### Calculated effective electron mass, band gap and density of crystals that contain oxygen

Table contents: effective electron mass, band gap and density of 10 crystals that contain oxygen, from vdW-DF-C09 calculations performed with SIESTA 5.4.2. Unlike the other columns, the mean atomic mass follows from the chemical formula rather than from calculation.

```
crystal     structure  electron mass (mₑ)  mean atomic mass (u)  band gap (eV)  density (g/cm³)
ScAlO3            R3c                 3.3                  24.0            4.7            4.065
LaYScAlO6          R3                 1.7                  39.6            4.5            5.630
Li6NbAsO8          P2                 1.3                  21.1            2.8            3.864
Zr2GeO6          C222                 0.7                  39.0            4.4            2.939
NaTi2BiO6      P4/mmm                 0.7                  42.4            2.0            6.043
BaSrZrTiO6       Pmm2                 0.6                  46.0            2.4            5.692
Zn2CdSnO4          Pm                 0.5                  53.2            1.3            6.563
Ge2N2O         Cmc2_1                 0.3                  37.9            2.5            4.624
Ba2ZrSnO6      P4/mmm                 0.3                  58.1            1.8            6.616
BaSbO3            R-3                 0.3                  61.4            0.4            6.606
```

A larger band gap is mostly accompanied by a larger effective electron mass. Compared with NaTi2BiO6, Ge2N2O has a larger band gap (2.5 eV against 2.0 eV), while its effective electron mass is smaller (0.3 mₑ against 0.7 mₑ).

The synthesisability of these crystals is outside the scope of such calculations. Some have not been prepared and are known only theoretically.